## Calculated values of band gaps for crystals of space group P-1

The table below lists the band gaps of 13 crystals of space group P-1, which I calculated with HSE06 in VASP 6.6.1. The crystal structures had been relaxed with PBEsol before these calculations. I derived the mean atomic mass from the chemical formula, not from the calculations.

| crystal | band gap (eV) | mean atomic mass (u) |
|---|---|---|
| La4ScIn3O12 | 5.1 | 57 |
| TaVSe5 | 0.0 | 90 |
| Li2NiW2O8 | 4.0 | 44 |
| K4TiO4 | 4.8 | 30 |
| TaVS5 | 0.0 | 56 |
| TaVO5 | 3.1 | 45 |
| TiGeTe4O12 | 4.5 | 46 |
| KLi4NbO5 | 5.6 | 22 |
| Zn3CdSe4O12 | 5.0 | 41 |
| Zn2CuAs2O8 | 3.8 | 36 |
| Sn3TeSeS2 | 0.0 | 90 |
| Ge2Sb2Te5 | 0.0 | 114 |
| Na4TiO4 | 4.9 | 23 |

For La4ScIn3O12 and TaVS5 I obtain nearly equal mean atomic masses (57 u and 56 u) but distinctly different band gaps, namely 5.1 eV and 0.0 eV. Looking at the mean atomic masses and band gaps together, a higher mean atomic mass is mostly accompanied by a smaller band gap. The tendency does not hold for La4ScIn3O12 and Zn2CuAs2O8. The mean atomic mass of La4ScIn3O12 is higher (57 u, against 36 u for Zn2CuAs2O8). Its band gap is larger (5.1 eV, against 3.8 eV). Averaged over the 9 crystals that contain oxygen, the band gap is 4.5 eV. For the remaining crystals, the mean is 0.0 eV. I should add that these results say nothing about whether each crystal can actually be made. Some have not been made and exist only on paper.